This section records the band gap and effective electron mass calculated for 6 crystals that contain germanium. All values came from r2SCAN calculations carried out in VASP. The structures used here had previously been relaxed with PBE+D3(BJ).

```
crystal    structure  band gap (eV)  electron mass (mₑ)
MgGeBr6           R3            1.7                0.72
GeSnS4          P2/m            1.1                0.51
GeSnSe2S2         Pm            0.5                0.42
LaYGeI2          R3m            0.5                0.41
GeSn3Se8        P2/m            0.3                0.40
GeSn2Se6       P-31m            0.4                0.28
```

A larger band gap was usually found in the crystals whose effective electron mass was larger. One exception was GeSn3Se8, whose effective electron mass of 0.40 mₑ was larger than the 0.28 mₑ of GeSn2Se6, while its band gap, 0.3 eV, was smaller than that of GeSn2Se6, 0.4 eV. A mean effective electron mass of 0.37 mₑ was found for the 3 crystals that contain selenium, against 0.55 mₑ for the rest.